The following table gives calculated ionisation energy and band gap for 8 films with (010) faces. The calculations used PBEsol as implemented in the unnamed code.

```json
[
  {"crystal": "AlIn4Sb2P3(010)", "crystal structure": "Cm", "film": "6.4 Å", "ionisation energy (eV)": 5.1, "band gap (eV)": 0.465},
  {"crystal": "NiWO4(010)", "crystal structure": "P2/c", "film": "5.6 Å", "ionisation energy (eV)": 7.2, "band gap (eV)": 0.682},
  {"crystal": "SiSn(010)", "crystal structure": "Cm", "film": "6.3 Å, H-capped", "ionisation energy (eV)": 4.7, "band gap (eV)": 1.189},
  {"crystal": "Lu2Se3(010)", "crystal structure": "Immm", "film": "11.0 Å", "ionisation energy (eV)": 5.6, "band gap (eV)": 1.379},
  {"crystal": "SiGeO4(010)", "crystal structure": "Cmmm", "film": "9.2 Å", "ionisation energy (eV)": 7.6, "band gap (eV)": 2.073},
  {"crystal": "NaHO(010)", "crystal structure": "P2_1/m", "film": "10.1 Å", "ionisation energy (eV)": 4.1, "band gap (eV)": 2.678},
  {"crystal": "MgSc2GeO6(010)", "crystal structure": "P2_1/c", "film": "5.3 Å", "ionisation energy (eV)": 6.3, "band gap (eV)": 3.396},
  {"crystal": "YNbO4(010)", "crystal structure": "C2/c", "film": "10.9 Å", "ionisation energy (eV)": 7.1, "band gap (eV)": 3.417}
]
```

The ionisation energy ranges from 4.1 eV for NaHO(010) to 7.6 eV for SiGeO4(010). Across the table, the ionisation energy and the band gap vary without a recognizable connection.